Crystals that contain sulfur: computed minimum direct gaps

The table below lists the minimum direct gaps of 13 crystals that contain sulfur, calculated with r2SCAN in Quantum ESPRESSO 7.5. Prior to these calculations, the geometries were relaxed using another method, PBEsol. The column with the mean atomic mass is derived from the formula, not from the calculated results.

| crystal | structure | minimum direct gap (eV) | mean atomic mass (u) |
|---|---|---|---|
| Ta2S5 | Pbam | 0.653 | 74.6 |
| Mg2Ag2CS | P4mm | 0.675 | 51.4 |
| ZnHgS2 | P3m1 | 0.746 | 82.5 |
| ZnCdHgS3 | P3m1 | 0.808 | 79.1 |
| Cd4HgS5 | P6_3mc | 0.898 | 81.1 |
| La4S3O3 | P2/m | 1.548 | 70.0 |
| ZnCd2S3 | P3m1 | 1.635 | 64.4 |
| Ba3Y2S6 | I4/mmm | 1.984 | 71.1 |
| Na3PS4 | I-43m | 2.575 | 28.5 |
| BaB2S4 | Cc | 3.127 | 41.0 |
| SrS | rock salt | 3.376 | 59.8 |
| ZnBeS2 | P3m1 | 3.832 | 34.6 |
| MgS | P6_3mc | 4.090 | 28.2 |

In terms of minimum direct gap, MgS comes out on top with 4.090 eV, and Ta2S5 at the bottom with 0.653 eV. A larger minimum direct gap mostly goes together with a lower mean atomic mass in this table. An exception is found for Ba3Y2S6 and Mg2Ag2CS: Ba3Y2S6 has the larger minimum direct gap of the two (1.984 eV against 0.675 eV), yet its mean atomic mass is higher (71.1 u against 51.4 u). The 3 crystals that contain mercury have a mean minimum direct gap of 0.817 eV. For the remaining crystals it is 2.349 eV.